Table: lattice parameter c, formation energy and volume per atom for crystals of space group P-3m1 that contain iridium

This page gives calculated lattice parameter c, formation energy and volume per atom for 6 crystals of space group P-3m1 that contain iridium. The calculations were done in Quantum ESPRESSO at the PBE level.

| crystal | c (Å) | formation energy (eV/atom) | volume per atom (Å³) |
|---|---|---|---|
| Rb4AuIrC4 | 10.472 | 0.0880 | 27.68 |
| Mn9Ag2IrN3 | 6.882 | -0.1570 | 12.54 |
| Mn9AgIr2N3 | 6.832 | -0.1693 | 12.19 |
| AlCoIr2 | 8.247 | -0.2781 | 13.64 |
| Ni2IrSi6 | 9.641 | -0.3875 | 14.18 |
| Al6Co3AgIr2 | 10.368 | -0.5466 | 13.17 |

There is a rough trend that the volume per atom is larger where the lattice parameter c is larger. The trend breaks for Al6Co3AgIr2 and AlCoIr2. Al6Co3AgIr2 has a lattice parameter c of 10.368 Å and AlCoIr2 one of 8.247 Å, yet the volume per atom is 13.17 Å³ for Al6Co3AgIr2 and 13.64 Å³ for AlCoIr2, so smaller for Al6Co3AgIr2.

Whether all of these crystals can be made is not something these calculations show, and a few of them exist only on paper.